A comparison of lattice parameter a and net spin moment per atom outside the frozen 4f shells for crystals of space group I-43m

In the following table I have gathered the lattice parameter a and net spin moment per atom outside the frozen 4f shells of 8 crystals of space group I-43m, which were obtained from PBE calculations carried out in VASP. Unlike the other columns, the mean atomic mass was not calculated but taken from the formula of each crystal.

| crystal | a (Å) | mean atomic mass (u) | net moment per atom, without frozen 4f (μB) |
|---|---|---|---|
| Nd3Ga4Co4 | 7.405 | 86.1 | 0.000 |
| HoMg16Co12 | 9.784 | 43.5 | 0.512 |
| Ho3Mn4Ga4 | 7.497 | 90.3 | 0.908 |
| Tm6Mn6As17 | 10.556 | 90.2 | 0.597 |
| Tm6Fe6P17 | 9.909 | 64.7 | 0.172 |
| Tm6Co6Sb17 | 11.124 | 118.5 | 0.000 |
| Sm6Co6As17 | 10.498 | 87.2 | 0.000 |
| Tb6Ni6As17 | 10.432 | 88.9 | 0.000 |

Knowing the net spin moment per atom outside the frozen 4f shells of a crystal in this table does not give a clear indication of its lattice parameter a.